Calculated effective electron mass, mean nearest-neighbour distance and band gap of crystals that contain phosphorus

For 9 crystals that contain phosphorus, the effective electron mass, mean nearest-neighbour distance and band gap were calculated with r2SCAN, using VASP 6.6.1, and are listed below.

| crystal | structure | electron mass (mₑ) | mean nearest-neighbour distance (Å) | band gap (eV) |
|---|---|---|---|---|
| In3As2P | C222 | 0.03 | 2.5953 | 0.4 |
| In8As5P3 | P2 | 0.03 | 2.5917 | 0.4 |
| Ba3P4 | Fdd2 | 0.75 | 2.6480 | 0.7 |
| RbCdP | P4/nmm | 0.19 | 2.9803 | 0.9 |
| AlGaIn2AsP3 | Amm2 | 0.12 | 2.4375 | 1.2 |
| GaIn2P3 | Imm2 | 0.09 | 2.4281 | 1.3 |
| Mg3BeGe4P8 | C2 | 0.30 | 2.3310 | 1.4 |
| Zn2PHS5 | P-1 | 1.34 | 1.9453 | 2.6 |
| SiP2O7 | P6_3/m | 0.52 | 1.5396 | 7.0 |

The band gap and the mean nearest-neighbour distance tend to move in opposite directions: where the band gap is larger, the mean nearest-neighbour distance is mostly smaller. RbCdP and In8As5P3 depart from this tendency. The band gap of RbCdP is larger (0.9 eV against 0.4 eV), but its mean nearest-neighbour distance is larger (2.9803 Å against 2.5917 Å).